## Summary of lattice parameter a and bulk modulus in crystals of space group Pm-3m that contain carbon

Using the unnamed code with r2SCAN, we computed lattice parameter a and bulk modulus for 19 crystals of space group Pm-3m that contain carbon. The values follow.

| crystal | a (Å) | bulk modulus (GPa) |
|---|---|---|
| Ti4Fe8Sn3C | 5.853 | 212.95 |
| Ti4Fe8SnC3 | 5.542 | 242.44 |
| Zr3HfC4 | 4.694 | 234.60 |
| Zr4C3N | 4.680 | 240.29 |
| ZrHf3C4 | 4.658 | 242.03 |
| Zr3TaC4 | 4.640 | 257.30 |
| Hf4C3N | 4.612 | 256.62 |
| Hf3NbC4 | 4.596 | 262.89 |
| Hf4CN3 | 4.554 | 275.01 |
| Sc3InC | 4.543 | 104.20 |
| TaNb3C4 | 4.476 | 319.48 |
| Ta3NbC4 | 4.468 | 333.42 |
| Nb4C3N | 4.464 | 315.34 |
| TiNb3C4 | 4.448 | 302.01 |
| Ta3WC4 | 4.437 | 349.49 |
| Ti3NbC4 | 4.371 | 277.87 |
| Ti4C3N | 4.301 | 273.82 |
| NbV3C4 | 4.250 | 312.39 |
| TaV3C4 | 4.248 | 319.64 |

Crystals whose bulk modulus is higher tend to have a smaller lattice parameter a. An exception: TaNb3C4 has the higher bulk modulus (319.48 GPa against 273.82 GPa for Ti4C3N) but a larger lattice parameter a (4.476 Å against 4.301 Å). Ti4Fe8SnC3 is another exception: its bulk modulus is higher than that of Sc3InC (242.44 GPa against 104.20 GPa), yet its lattice parameter a is larger (5.542 Å against 4.543 Å). Crystals that contain titanium (5 in all) average 4.903 Å in lattice parameter a, against 4.523 Å for the remaining ones.